Data for crystals of space group Pmn2_1: calculated volume per atom and density

Listed here are 10 crystals of space group Pmn2_1 with their volume per atom and density. These are calculated values, obtained with CHGNet 0.3.0 in the chgnet package, not measurements. The mean atomic mass is not a result of the calculations. It follows directly from the chemical formula.

```
crystal	volume per atom (Å³)	mean atomic mass (u)	density (g/cm³)
Pt2SiGe	16.6	123	12.3
NiRuGe2	14.5	76	8.7
HfGeO4	11.2	53	7.8
NiPdSiGe	14.4	66	7.7
CoNiSiGe	12.7	55	7.1
V2CoRuSi2	12.9	53	6.8
GeSn2C	21.9	81	6.1
TiGeO4	10.2	31	5.0
TiCrO4	11.4	27	4.0
GaAl3N4	10.9	26	3.9
```

The largest volume per atom in the table belongs to GeSn2C (21.9 Å³). The smallest volume per atom belongs to TiGeO4 (10.2 Å³). As a rule, crystals with a larger volume per atom also have a higher mean atomic mass, though the tendency is not strict. Compare V2CoRuSi2 with CoNiSiGe: the volume per atom of V2CoRuSi2 is larger (12.9 Å³ against 12.7 Å³), while its mean atomic mass is lower (53 u against 55 u). This runs against the tendency.

It should be kept in mind that not every crystal listed here is known to be makeable. Some have so far been studied only in calculations.